Elemental crystals compared by basal-plane Drude plasma energy and bulk modulus

Here 9 elemental crystals appear with their basal-plane Drude plasma energy and bulk modulus, each computed with PBEsol using GPAW.

```json
[
  {"crystal": "Ba (I4/mmm)", "basal-plane Drude plasma energy (eV)": 3.00, "bulk modulus (GPa)": 9.44},
  {"crystal": "Y (P6_3/mmc)", "basal-plane Drude plasma energy (eV)": 3.42, "bulk modulus (GPa)": 42.19},
  {"crystal": "Na (bcc)", "basal-plane Drude plasma energy (eV)": 6.04, "bulk modulus (GPa)": 7.90},
  {"crystal": "Li (bcc)", "basal-plane Drude plasma energy (eV)": 6.74, "bulk modulus (GPa)": 13.80},
  {"crystal": "Tl (hcp)", "basal-plane Drude plasma energy (eV)": 7.42, "bulk modulus (GPa)": 37.02},
  {"crystal": "Cd (P6_3/mmc)", "basal-plane Drude plasma energy (eV)": 8.01, "bulk modulus (GPa)": 60.76},
  {"crystal": "Ir (hcp)", "basal-plane Drude plasma energy (eV)": 8.67, "bulk modulus (GPa)": 378.60},
  {"crystal": "Ag (P6_3/mmc)", "basal-plane Drude plasma energy (eV)": 8.91, "bulk modulus (GPa)": 119.56},
  {"crystal": "Ta (bcc)", "basal-plane Drude plasma energy (eV)": 9.07, "bulk modulus (GPa)": 207.95}
]
```

A higher bulk modulus tends to go with a higher basal-plane Drude plasma energy. Y and Li go against this tendency: Y has the higher bulk modulus (42.19 GPa against 13.80 GPa), yet its basal-plane Drude plasma energy is lower (3.42 eV against 6.74 eV). Ta has the highest basal-plane Drude plasma energy in the table, 9.07 eV, and Ba the lowest, 3.00 eV.